**Computed values of volume per atom, density, formation energy and lattice parameter c for crystals with the wurtzite structure**

The volume per atom, density, formation energy and lattice parameter c of 9 crystals with the wurtzite structure were calculated with PBE+D3 by means of CP2K. The values are reported in the table below.

| crystal | volume per atom (Å³) | density (g/cm³) | formation energy (eV/atom) | c (Å) |
|---|---|---|---|---|
| GeSn | 30.00 | 5.29 | 0.0646 | 7.22 |
| HgTe | 35.77 | 7.62 | -0.0863 | 7.64 |
| InAs | 29.15 | 5.40 | -0.2302 | 7.14 |
| InP | 26.11 | 4.64 | -0.2533 | 6.88 |
| CdTe | 35.35 | 5.64 | -0.4168 | 7.61 |
| BP | 11.56 | 3.00 | -0.4925 | 5.28 |
| GaN | 11.72 | 5.93 | -0.5720 | 5.24 |
| ZnO | 12.31 | 5.49 | -1.4541 | 5.29 |
| LuS | 25.57 | 6.72 | -1.4866 | 7.63 |

The values of the lattice parameter c extend from 5.24 Å, obtained for GaN, up to 7.64 Å, obtained for HgTe. The volume per atom and the lattice parameter c are broadly related in the same sense, a larger volume per atom usually going with a larger lattice parameter c. The tendency does not hold for GeSn and LuS. Here GeSn has the larger volume per atom (30.00 Å³, against 25.57 Å³ for LuS), but its lattice parameter c, 7.22 Å, is smaller than the 7.63 Å found for LuS.